Calculated band gaps for crystals of space group P31m that contain arsenic

For 10 crystals of space group P31m that contain arsenic we calculated the band gaps with PBE in GPAW 26.7.0, and the table collects the results. Unlike the other columns, the mean atomic mass is fixed by the formula alone.

| crystal | mean atomic mass (u) | band gap (eV) |
|---|---|---|
| Cs3As5O9 | 53.96 | 3.130 |
| Al5GaAs6 | 54.51 | 1.336 |
| B6AsP2N3 | 20.31 | 0.473 |
| AlGa5As6 | 68.76 | 0.379 |
| Ca3Zn6BiAs3P2 | 67.21 | 0.327 |
| PdReAs | 122.52 | 0.000 |
| Ca3Zn6Bi2As3P | 79.08 | 0.000 |
| Cd2BiAsTe6 | 127.43 | 0.000 |
| Cd2BiAsSe6 | 98.25 | 0.000 |
| Al3In3Sb2AsP3 | 69.73 | 0.000 |

Roughly speaking, the crystals with the larger band gap are the ones with the lower mean atomic mass, though there are exceptions. Not every pair fits. For Cs3As5O9 the band gap is 3.130 eV and for B6AsP2N3 it is 0.473 eV, so Cs3As5O9 is ahead there. Its mean atomic mass, however, is higher: 53.96 u for Cs3As5O9, 20.31 u for B6AsP2N3.

Keep in mind that a calculation of this kind cannot show whether each of these crystals can actually be made. Some of them exist only on paper.